For 7 crystals of space group R3m, the table gives the band gaps as we calculate them with HSE03, using VASP 6.6.1. The crystal structures come from an earlier relaxation with PBE+D3(BJ). Unlike the other columns, the mean atomic mass follows directly from the formula.

```
crystal    mean atomic mass (u)  band gap (eV)
MnBiSbTe4                128.01            0.3
Ga2TeSe                   86.50            0.8
In2TeSe                  109.05            0.5
Al2TeSe                   65.13            1.4
GaInSeS                   73.89            1.1
MoAsF                     63.29            1.6
InSe                      96.90            0.9
```

The band gap is largest for MoAsF, at 1.6 eV, and smallest for MnBiSbTe4, at 0.3 eV. Sorting the rows by band gap shows that the mean atomic mass mostly drops along the way, so a larger band gap tends to mean a lower mean atomic mass. InSe and Ga2TeSe go against this tendency: InSe has the larger band gap (0.9 eV against 0.8 eV), yet its mean atomic mass is higher, 96.90 u against 86.50 u. Going down the group in the series Al2TeSe 1.4 eV, Ga2TeSe 0.8 eV, In2TeSe 0.5 eV, the band gap decreases at every step.